### Calculated density, volume per atom and elastic constant C12 across crystals that contain zirconium

Using VASP 6.6.1 with LDA, we calculated the density, volume per atom and elastic constant C12 of 15 crystals that contain zirconium, and the results are collected in the table.

| crystal | structure | density (g/cm³) | volume per atom (Å³) | C12 (GPa) |
|---|---|---|---|---|
| ZrSeS | P3m1 | 5.0 | 22.382 | 26.8 |
| ZrPtSi | half-Heusler | 9.4 | 18.416 | 138.9 |
| ZrHfNi2Sn2 | R3m | 9.6 | 18.022 | 88.3 |
| ZrS | rock salt | 6.0 | 16.995 | 46.6 |
| Ca2ZrTiS2O4 | I4mm | 3.7 | 15.725 | 58.0 |
| BaZrO3 | cubic perovskite | 6.4 | 14.407 | 87.7 |
| ZrSnO3 | cubic perovskite | 6.2 | 13.813 | 94.2 |
| Sr2ZrSnO6 | Fm-3m | 6.0 | 13.417 | 89.1 |
| ZrGeO4 | I-4m2 | 5.2 | 12.195 | 106.0 |
| ZrHfN2 | P4/mmm | 10.9 | 11.369 | 258.8 |
| ZrHfSiGeO8 | I-4m2 | 6.3 | 10.993 | 84.9 |
| ZrMoCN | P3m1 | 8.2 | 10.733 | 220.6 |
| ZrO2 | fluorite | 6.4 | 10.622 | 118.2 |
| Li2ZrMoO6 | R-3 | 4.7 | 10.464 | 61.5 |
| ZrMo2N3 | P6_322 | 8.7 | 10.347 | 275.3 |

ZrMo2N3 has the highest elastic constant C12 in the table, at 275.3 GPa, and ZrSeS the lowest, at 26.8 GPa. Crystals with a higher density mostly have a higher elastic constant C12 as well, though not without exceptions. Consider ZrHfNi2Sn2 and ZrO2. Although the density of ZrHfNi2Sn2 is higher (9.6 g/cm³ against 6.4 g/cm³), its elastic constant C12 is lower: 88.3 GPa against 118.2 GPa. Crystals that contain nitrogen, 3 in all, reach a mean elastic constant C12 of 251.6 GPa. The remaining ones come to 83.3 GPa. With LDA, volumes tend to come out slightly too small and densities slightly too high.